LAMMPS was used with rigid-ion Morse to calculate density, transverse speed of sound and elastic constant C12. The calculations cover 10 crystals that contain silicon. The table below gives the results.

\begin{tabular}{lrrrr}
\hline
crystal & structure & density (g/cm³) & transverse speed of sound (km/s) & C12 (GPa) \\
\hline
BaSiO3 & cubic perovskite & 6.249 & 3.5 & 189 \\
SiSn3O8 & R-3 & 6.894 & 4.0 & 188 \\
SnSiO4 & P-42\_1m & 5.788 & 4.6 & 169 \\
ZrSiGeSnO8 & I-4m2 & 5.348 & 3.7 & 160 \\
MgZn3Si2Sn2O12 & R3 & 5.760 & 3.4 & 139 \\
TiNi4SiO8 & F-43m & 5.175 & 4.1 & 135 \\
Mg4SiGeO8 & F-43m & 3.850 & 4.8 & 125 \\
Sr2SiO4 & I4/mmm & 5.079 & 3.3 & 103 \\
Mg3SiO5 & P4/nmm & 3.119 & 4.8 & 71 \\
SiO2 & P3\_121 & 2.624 & 3.9 & 9 \\
\hline
\end{tabular}

The density and the elastic constant C12 mostly rise together. Where the density is higher, the elastic constant C12 is usually higher too. Compare SiSn3O8 with BaSiO3. The density is 6.894 g/cm³ for SiSn3O8 and 6.249 g/cm³ for BaSiO3, so it is higher for SiSn3O8. The elastic constant C12 is 188 GPa for SiSn3O8 and 189 GPa for BaSiO3, which is lower for SiSn3O8. For SiSn3O8, the density is 6.894 g/cm³. No other crystal in the table reaches this value. At the other end, SiO2 has the lowest density, 2.624 g/cm³. Consider the 4 crystals that contain tin. Their density averages 5.947 g/cm³. The remaining crystals average 4.349 g/cm³.